### Volume per atom, formation energy and density across a set of crystals of space group P6_3/mcm

For this report, 8 crystals of space group P6_3/mcm were studied. Their volume per atom, formation energy and density, as calculated with PBE in VASP, are shown in the table. The column with the mean atomic mass follows from the formula alone and is not a calculated result.

```
crystal   volume per atom (Å³)  formation energy (eV/atom)  mean atomic mass (u)  density (g/cm³)
Ta5C6                     12.0                      −0.219                 88.80           12.309
Ba6GaN5                   25.1                      −0.463                 80.31            5.304
La5Sn3                    34.5                      −0.703                131.33            6.325
Hf5Si3                    18.5                      −0.742                122.09           10.944
Zr5Si3                    19.3                      −0.829                 67.55            5.802
La5Bi3                    34.6                      −0.839                165.19            7.925
Sc5PtSb3                  21.8                      −0.918                 87.24            6.645
Li2CO3                     8.4                      −1.873                 12.31            2.448
```

The density and the mean atomic mass seem to follow each other: in most cases, a crystal with a higher density also has a higher mean atomic mass. Ta5C6 and La5Sn3 go against this tendency. Ta5C6 has the higher density of the two (12.309 g/cm³ against 6.325 g/cm³), but its mean atomic mass (88.80 u) is lower than that of La5Sn3 (131.33 u). For La5Sn3 the volume per atom is 34.5 Å³, compared with 12.0 Å³ for Ta5C6. Because density equals the mean atomic mass divided by the volume per atom, this larger volume is why La5Sn3 is the less dense crystal despite its heavier atoms.